The maximum atomic spin moments of 18 crystals that contain oxygen were calculated with PBEsol+U. The program was VASP. The results are in the table. Before these calculations, the structures had been relaxed with PBEsol. The mean atomic mass is not a calculated result. It follows from the formula.

| crystal | mean atomic mass (u) | max. spin moment of an atom (μB) |
|---|---|---|
| Sr2NbRuO6 (P4/mmm) | 46.52 | 0.55 |
| TiVO4 (I-4m2) | 27.13 | 1.11 |
| Ti2CoNiO6 (R3) | 30.94 | 2.69 |
| Sr2TiMnO6 (Fm-3m) | 37.40 | 2.90 |
| NaCrO2 (C2/m) | 26.75 | 2.93 |
| ErNbO4 (I-4m2) | 54.03 | 2.96 |
| Sr2MnSnO6 (I4/m) | 44.49 | 3.03 |
| FeH4Cl2O2 (C2/m) | 18.09 | 3.77 |
| InFe3O6 (R3) | 37.83 | 4.22 |
| Sc2FeCoO6 (R3) | 30.07 | 4.25 |
| TaFePb2O6 (C2/m) | 74.72 | 4.31 |
| TaFePb2O6 (Pmma) | 74.72 | 4.32 |
| Ba2NbFeO6 (P4/mmm) | 51.94 | 4.37 |
| DyTaO4 (P2/c) | 67.91 | 4.94 |
| NaEuHfWO6 (F-43m) | 63.33 | 6.74 |
| Ca2Eu2As2O (Cmm2) | 78.56 | 6.75 |
| Gd2O3 (Ia-3) | 72.50 | 6.85 |
| Gd3GaO6 (R3) | 63.75 | 6.85 |

NaCrO2 and ErNbO4 are almost alike in maximum atomic spin moment, with 2.93 μB and 2.96 μB. In mean atomic mass they are clearly apart, with 26.75 u and 54.03 u. Crystals with a larger maximum atomic spin moment mostly have a higher mean atomic mass as well. FeH4Cl2O2 has a larger maximum atomic spin moment than Sr2NbRuO6 (3.77 μB against 0.55 μB). Yet its mean atomic mass is lower: 18.09 u against 46.52 u. Take the 3 crystals that contain strontium. Their maximum atomic spin moment is 2.16 μB on average. The remaining crystals average 4.47 μB.